## Change in volume per atom, substitution energy and distance to the site's neighbours of indium-doped crystals

For 14 indium-doped crystals, change in volume per atom, substitution energy and distance to the site's neighbours were calculated with PET-MAD-S 1.6 in UPET 0.3.1, and the table gives the results.

| crystal | crystal structure | defect | change in volume (%) | substitution energy (eV) | mean distance to neighbours (Å) |
|---|---|---|---|---|---|
| AlRu | P4/mmm | In-doped, −2.4% biaxial strain in the (001) plane, cell of 32 atoms | 1.33 | 2.284 | 2.624 |
| SiGe2C | P-4m2 | In-doped, cell of 32 atoms | 1.26 | 1.248 | 2.516 |
| Sc5AlN6 | C2/m | In-doped, cell of 24 atoms | 1.23 | 4.765 | 2.265 |
| HfNbO4 | P-4m2 | In-doped, cell of 24 atoms | 1.09 | 4.353 | 2.106 |
| GeSn | R-3m | In-doped, cell of 28 atoms | -0.37 | -0.042 | 2.677 |
| Sc2AgGeN4 | P-6m2 | In-doped, cell of 32 atoms | 0.76 | 4.371 | 2.231 |
| CdPbSeS | R3m | In-doped, cell of 28 atoms | -0.25 | 0.618 | 2.754 |
| Mg2CdAsP | P3m1 | In-doped, cell of 30 atoms | 0.54 | 0.233 | 2.631 |
| TlPt5Si | P4/mmm | In-doped, +2.25% biaxial strain in the (001) plane, cell of 28 atoms | -0.49 | -1.446 | 2.877 |
| ZnAu2SnTe4 | I-42m | In-doped, cell of 32 atoms | -0.47 | -0.691 | 2.812 |
| Ti3AlC | Pm-3m | In-doped, cell of 35 atoms | 0.61 | -0.083 | 3.007 |
| Hf2SnC | P6_3/mmc | In-doped, cell of 32 atoms | 0.28 | 0.066 | 3.215 |
| Cu2SnBi | P-6m2 | In-doped, cell of 32 atoms | -0.15 | -0.106 | 2.773 |
| SiGe9 | R3m | In-doped, cell of 40 atoms | 1.22 | 0.555 | 2.545 |

Broadly, distance to the site's neighbours falls as substitution energy rises. An exception is In-doped Hf2SnC. Its substitution energy, 0.066 eV, is higher than that of In-doped ZnAu2SnTe4, -0.691 eV, but its distance to the site's neighbours, 3.215 Å, is larger than the 2.812 Å of In-doped ZnAu2SnTe4.

Of all entries, In-doped Hf2SnC has the largest distance to the site's neighbours (3.215 Å) and In-doped HfNbO4 the smallest (2.106 Å). Averaged over the 3 crystals that contain carbon, the distance to the site's neighbours is 2.913 Å, against 2.572 Å for the rest.

Energies are given for neutral defects, with the pure elements as the source and sink of atoms.